All values of Grüneisen parameter and Young's modulus in this table come from LDA calculations performed with VASP on 10 crystals of space group P4/mmm.

| crystal | Grüneisen parameter at 300 K | Young's modulus (GPa) |
|---|---|---|
| IrRu | 2.4 | 620.6 |
| MnFe | 2.2 | 440.4 |
| TiAlN2 | 1.8 | 499.4 |
| NiIrSi4 | 1.7 | 149.5 |
| SrCaTe2 | 1.5 | 62.5 |
| Ba2SeS | 1.4 | 65.2 |
| K2HCl | 1.4 | 29.8 |
| Mg4SiGe | 1.4 | 108.0 |
| K4SeS | 1.3 | 25.9 |
| HfTiH4 | 1.2 | 99.7 |

Across the table, the Grüneisen parameter ranges from 1.2 for HfTiH4 to 2.4 for IrRu. In most cases, a higher Young's modulus goes together with a larger Grüneisen parameter. One deviation concerns HfTiH4 and K2HCl, where the Young's modulus is higher for HfTiH4 (99.7 GPa, compared with 29.8 GPa for K2HCl) but the Grüneisen parameter of HfTiH4 (1.2) is smaller than that of K2HCl (1.4). Mg4SiGe and SrCaTe2 provide a further exception: with 108.0 GPa, the Young's modulus of Mg4SiGe is higher than the 62.5 GPa of SrCaTe2, while the Grüneisen parameter of Mg4SiGe, at 1.4, is smaller than that of SrCaTe2 (1.5).